This table covers 10 crystals that contain beryllium. For each it gives minimum direct gap and transverse speed of sound, as calculated with PBE using VASP.

```
crystal         structure  minimum direct gap (eV)  transverse speed of sound (km/s)
Be3CdO4             I-42m                     3.06                              4.08
Zn6BeCdS8           P-42m                     2.08                              2.84
Be2C         antifluorite                     4.13                              9.67
Be3HgO4             I-42m                     1.79                              3.37
Be3HgS4              P3m1                     1.04                              3.17
NaBeAs           P6_3/mmc                     1.34                              3.26
MgBe3O4                Cm                     5.49                              5.37
Be2Cd2Te3Se           R3m                     0.84                              2.03
NaBeAs       half-Heusler                     1.73                              2.58
BeSiAs2             I-42d                     1.07                              3.79
```

The transverse speed of sound ranges from 2.03 km/s for Be2Cd2Te3Se to 9.67 km/s for Be2C. A larger minimum direct gap goes with a higher transverse speed of sound in most cases here. Zn6BeCdS8 and BeSiAs2 go against this. The minimum direct gap of Zn6BeCdS8 is larger, 2.08 eV against 1.07 eV. Yet its transverse speed of sound is lower, 2.84 km/s against 3.79 km/s.